I used SIESTA 5.4.2 with LDA to calculate the density, elastic constant C12 and longitudinal speed of sound for 8 crystals of three elements. The table gives the values I obtained.

```
crystal	structure	density (g/cm³)	C12 (GPa)	longitudinal speed of sound (km/s)
NaLiBr2	P4/mmm	3.6	23.8	3.82
KNaSe	P4/nmm	2.7	18.0	3.82
Pt2NCl	P-4m2	12.5	93.3	3.87
MgPbSe2	R-3m	6.7	37.9	4.02
Ga2RhRu	Heusler	10.8	160.0	5.85
Al2AsP	P-4m2	3.1	32.7	6.68
KNbO3	R3m	4.8	130.6	7.52
TiSiO4	F-43m	1.9	110.8	9.05
```

Crystals with a higher elastic constant C12 mostly have a higher longitudinal speed of sound as well, though this is a tendency and not a strict rule. I noticed at least one case that does not fit. With 93.3 GPa, the elastic constant C12 of Pt2NCl is higher than the 32.7 GPa of Al2AsP, but the longitudinal speed of sound of Pt2NCl is lower, at 3.87 km/s against 6.68 km/s. Ga2RhRu and TiSiO4 also do not follow the pattern. With 160.0 GPa, Ga2RhRu has the higher elastic constant C12 of the two (TiSiO4 has 110.8 GPa), but its longitudinal speed of sound is lower: 5.85 km/s for Ga2RhRu and 9.05 km/s for TiSiO4.

The volumes in this report come from LDA, which usually gives slightly smaller values than measurements, and therefore slightly higher densities.